For each of 10 crystals of two elements, the table shows the mean nearest-neighbour distance and formation energy. These figures were computed with optB88-vdW, using CP2K 2026.2.

| crystal | mean nearest-neighbour distance (Å) | formation energy (eV/atom) |
|---|---|---|
| Nb4Te3 (R-3m) | 2.82 | 0.13 |
| MgRh (CsCl type) | 2.71 | −0.42 |
| TaS2 (CdI2 type) | 2.48 | −1.30 |
| TiZn3 (Cu3Au type) | 2.78 | −0.19 |
| TaNb (R-3m) | 2.85 | 0.15 |
| TaAs (rock salt) | 2.64 | 0.06 |
| WS3 (P-42_1m) | 2.18 | −0.42 |
| IrRu (P-3m1) | 2.67 | −0.02 |
| SiS2 (P6_3/mmc) | 2.39 | −0.21 |
| SnCl4 (C2/c) | 2.43 | −1.04 |

- The mean nearest-neighbour distance ranges from 2.18 Å for WS3 to 2.85 Å for TaNb.
- Crystals with a higher formation energy tend to have a larger mean nearest-neighbour distance as well.
- WS3 and TaS2 go against this. Although WS3 has the higher formation energy of the two (−0.42 eV/atom and −1.30 eV/atom), its mean nearest-neighbour distance of 2.18 Å is smaller than the 2.48 Å of TaS2.
- Likewise, TaAs has a higher formation energy than MgRh (0.06 eV/atom against −0.42 eV/atom), while its mean nearest-neighbour distance is smaller (2.64 Å against 2.71 Å).